**Point defects in crystals that contain zinc: change in volume per atom and substitution energy**

Below you find the change in volume per atom and substitution energy of 14 point defects in crystals that contain zinc. None of these values were measured. They were calculated with MACE-MPA-0+D3(BJ) in MACE.

| crystal | crystal structure | defect | change in volume (%) | substitution energy (eV) |
|---|---|---|---|---|
| Zn2CdHgSe2S2 | Pm | In-doped, cell of 32 atoms | -0.32 | -0.6 |
| ZnIn2SnAs4 | I-42m | Cd-doped, cell of 32 atoms | 1.37 | 0.3 |
| LiZnPS4 | I-4 | Ge-doped, cell of 35 atoms | 1.94 | 0.3 |
| MgZnTe2 | R3m | Al-doped, cell of 28 atoms | -1.40 | 0.3 |
| Zn3Cd3TeSe5 | P3m1 | I-doped, cell of 36 atoms | 1.78 | 0.4 |
| HgZnTe2 | R3m | In-doped, cell of 28 atoms | 1.61 | 0.5 |
| ZnHg3Se2S2 | Pmm2 | P-doped, cell of 32 atoms | -0.15 | 1.1 |
| Zn5Te4Se | R3m | Ag-doped, cell of 40 atoms | 0.84 | 1.1 |
| Cu2ZnSnS4 | I-42m | Sb-doped, cell of 32 atoms | 0.79 | 1.2 |
| ZnTe | wurtzite | Bi-doped, cell of 36 atoms | 0.22 | 1.6 |
| ZnO | zinc blende | Cu-doped, cell of 32 atoms | -0.08 | 2.4 |
| Zn2GaNO2 | Cmc2_1 | Cd-doped, cell of 36 atoms | 1.95 | 2.5 |
| ZnGeN2 | R3m | Ag-doped, cell of 28 atoms | 1.14 | 2.9 |
| Cu2ZnSnSe4 | I-42m | C-doped, cell of 32 atoms | -3.89 | 3.4 |

Which crystal has the highest substitution energy? The answer is C-doped Cu2ZnSnSe4, with 3.4 eV. The lowest substitution energy is found for In-doped Zn2CdHgSe2S2, with -0.6 eV. We looked for a connection between the substitution energy and the change in volume per atom. In this table, none is clearly visible. Some crystals contain mercury. There are 3 of them. On average, their substitution energy is 0.3 eV. For the others, the average is 1.5 eV. All defects here are neutral. Their energies assume that atoms are exchanged with the pure elements.